## The formation energy and minimum optical phonon frequency of crystals that contain lead

Using UPET 0.3.1 with PET-MAD-S 1.6, the formation energy and minimum optical phonon frequency were calculated for 17 crystals that contain lead, and the results are gathered in the table.

| crystal | structure | formation energy (eV/atom) | min. optical phonon at Γ (cm⁻¹) |
|---|---|---|---|
| Ba2GePbF12 | C2/m | -3.187 | -64.38 |
| TiPb3F10 | Pmmm | -2.856 | -277.38 |
| Rb2CdPbI6 | P4/mmm | -1.226 | -36.03 |
| Mg2Pb3SeS4 | Imm2 | -0.996 | -96.27 |
| SrPbS3 | R3m | -0.917 | -384.15 |
| SnPb2SeS2 | Imm2 | -0.597 | -122.57 |
| Pt2SiPb | Pmc2_1 | -0.400 | 42.74 |
| Ca3Hf3Pb2C2 | P-4m2 | -0.359 | -111.26 |
| Zr3In2Pb3N2 | P-4m2 | -0.345 | -39.91 |
| Pt4Pb7Sb | R3 | -0.216 | 15.85 |
| Pt4GePb | P-6m2 | -0.079 | -70.14 |
| AuHgPbAs2 | Cm | 0.021 | 13.03 |
| CdPb | WC type | 0.086 | 29.74 |
| Si4PbC5 | R3m | 0.201 | 81.90 |
| SiSnPb | Pm | 0.239 | 27.18 |
| Ru4SiPb3 | R3 | 0.294 | 64.63 |
| Ge2Pb9C | P3m1 | 0.532 | 12.82 |

The formation energy and the minimum optical phonon frequency tend to rise together, with a higher formation energy generally accompanied by a higher minimum optical phonon frequency. Ca3Hf3Pb2C2 does not fit this tendency: its formation energy is higher than that of Rb2CdPbI6 (-0.359 eV/atom against -1.226 eV/atom), yet its minimum optical phonon frequency is lower (-111.26 cm⁻¹ against -36.03 cm⁻¹). Splitting the table helps here: the 3 crystals that contain sulfur average -201.00 cm⁻¹ in minimum optical phonon frequency, the remaining ones -22.23 cm⁻¹. Where the table lists a negative phonon frequency, this marks an imaginary mode, which means the structure in this form is not stable. As with any such study, the calculations do not show which of these crystals can be made, and some of them have only ever existed on paper.